The following table contains calculated values of the band gaps for 12 crystals of space group Cm that contain antimony. The calculations were carried out in GPAW with r2SCAN. Prior to these calculations, all structures were relaxed with PBEsol. The mean atomic mass in the table is not a result of the calculations but follows from the formula.

```
crystal,band gap (eV),mean atomic mass (u)
Al6Sb2As3P,1.44,55.1
Ga3In3Sb2As4,0.18,91.4
Ga5In2Sb5As2,0.00,95.5
GaSb11,0.00,117.4
AlGaIn2Sb3As,0.56,95.8
Al2GaSb2As,0.75,73.7
Ga4Sb3P,0.00,84.4
AlGaIn2Sb4,0.39,101.7
Ga6Bi5Sb,0.00,132.1
CuAgSi4Sb6,0.00,84.5
Al3InSbAs3,1.35,67.8
Al7SbAs2P4,1.01,41.7
```

Taken together, the 6 crystals that contain aluminium give a mean band gap of 0.92 eV, the remaining ones a mean of 0.03 eV. For most entries, a larger band gap is accompanied by a lower mean atomic mass. This does not hold for AlGaIn2Sb3As and Ga4Sb3P. The band gap of AlGaIn2Sb3As is larger (0.56 eV against 0.00 eV), but its mean atomic mass is higher (95.8 u against 84.4 u). Another deviation is observed for AlGaIn2Sb4 relative to CuAgSi4Sb6. The band gap of AlGaIn2Sb4 is larger (0.39 eV versus 0.00 eV), whereas the mean atomic mass of AlGaIn2Sb4, at 101.7 u, is higher than that of CuAgSi4Sb6, at 84.5 u.

Calculations of this kind do not show whether all of these crystals can be made, and some of them exist only on paper.